The density, lattice parameter a and band gap given below for 6 crystals of space group P3m1 come from calculations with r2SCAN0 in VASP. The mean atomic mass is not a result of the calculations but follows directly from the formula.

| crystal | density (g/cm³) | a (Å) | mean atomic mass (u) | band gap (eV) |
|---|---|---|---|---|
| MgBeHg2Te4 | 6.3 | 4.4318 | 118.1 | 1.9 |
| MgBeCd2Te4 | 5.1 | 4.4253 | 96.1 | 3.1 |
| AlInSbAs | 5.0 | 4.3007 | 84.6 | 1.5 |
| MgZn2BeTe4 | 5.0 | 4.2666 | 84.3 | 3.6 |
| GaInAs2 | 5.5 | 4.1223 | 83.6 | 1.4 |
| AlInAsP | 4.3 | 4.0498 | 61.9 | 2.6 |

MgBeHg2Te4 stands out with the largest lattice parameter a, 4.4318 Å, whereas the smallest value, 4.0498 Å, is found for AlInAsP. Every crystal holds the same place in the ranking by lattice parameter a as in the ranking by mean atomic mass.